## Values of maximum atomic spin moment and gap between filled and empty levels in point defects in crystals that contain oxygen

Below are 16 point defects in crystals that contain oxygen with their maximum atomic spin moment and gap between filled and empty levels, each calculated with mBJ using VASP. The geometries rest on a prior relaxation with PBEsol, a different method from the one used for the values.

```
crystal     crystal structure                               defect  max. spin moment of an atom (μB)  gap between filled and empty levels (eV)
Si3PbO8                    C2     F interstitial, cell of 25 atoms                             0.683                                      3.40
MgTi2NiO6                  R3  Ti-on-Ni antisite, cell of 40 atoms                             1.782                                      0.00
MgCdSn2O6                  R3           In-doped, cell of 40 atoms                             0.130                                      0.00
MgO                  wurtzite           Fe-doped, cell of 36 atoms                             3.639                                      0.00
SnO2                 P4_2/mnm     F interstitial, cell of 25 atoms                             0.418                                      1.59
AlInO3                    R32         In vacancy, cell of 39 atoms                             0.684                                      1.41
HfTiO4               P2_12_12                              12.5% F                             0.776                                      0.70
AlGa2InO6                  R3           Pb-doped, cell of 40 atoms                             0.292                                      0.60
CdSnO3                   C2/m                              16.7% N                             0.747                                      0.22
GeO2                 P4_12_12           Sb-doped, cell of 24 atoms                             0.269                                      2.11
RbCuO                  I4/mmm                                25% N                             0.468                                      1.12
SiO2                   Pna2_1                               25% Sb                             0.259                                      2.27
ZrHf3O8                 I-42m           Bi-doped, cell of 24 atoms                             0.168                                      0.67
GeC3O8                     C2                              12.5% N                             0.671                                      4.17
Mg3ZnSn2O8               R-3m           Al-doped, cell of 28 atoms                             0.182                                      0.00
YTaO4                    P2_1            N-doped, cell of 24 atoms                             0.563                                      3.00
```

Averaged over the 4 crystals that contain magnesium, the gap between filled and empty levels is 0.00 eV. The remaining crystals average 1.77 eV. Knowing the gap between filled and empty levels of a crystal here says little about its maximum atomic spin moment.